**Crystals of four elements: densities**

The table below lists the densities of 19 crystals of four elements, which we calculate with PET-OMat-S in UPET 0.3.1. The mean atomic mass is not a calculated result. It follows from the formula.

```
crystal,structure,density (g/cm³),mean atomic mass (u)
B4As2PN,P-42m,4.398,30
Li2CdSiS4,I-4,2.759,35
Sc2AlInN4,Imma,5.322,36
Ca6SbPN2,P4/mmm,3.163,42
AlGa3AsP3,Cm,3.893,50
SiGe3PbC5,R3m,6.525,51
V2NiPdSi2,R3m,5.936,54
Al5RhWMo,P4/mmm,7.111,65
Sc2GeTe2S2,Imm2,4.515,69
Nb3Co3SiGe2,P-62m,8.226,70
La2MnFeSi2,P-4m2,5.962,74
Hf2CrCN2,I4mm,11.030,75
CdCu2GeSe4,I-42m,5.460,79
W3MoSi6Ge2,C2/m,9.453,80
Ni2PtRuGe4,Pm,9.726,88
Zn3Hg5SeS7,P3m1,6.295,94
Ga3InHg2Se8,C2,5.705,97
TaCo2Ru2Mo,Imm2,11.954,99
Ta5Nb3C2N2,Pm,12.316,103
```

Most crystals that have a higher mean atomic mass also show a higher density. Compare Ga3InHg2Se8 with Nb3Co3SiGe2: Ga3InHg2Se8 has the higher mean atomic mass, 97 u against 70 u, while its density of 5.705 g/cm³ is lower than the 8.226 g/cm³ of Nb3Co3SiGe2. Ga3InHg2Se8 is less dense than Nb3Co3SiGe2 even though its atoms are heavier. The reason is that they take up more room: 28.211 Å³ per atom against 14.104 Å³. For density, the values run between 2.759 g/cm³ for Li2CdSiS4 and 12.316 g/cm³ for Ta5Nb3C2N2.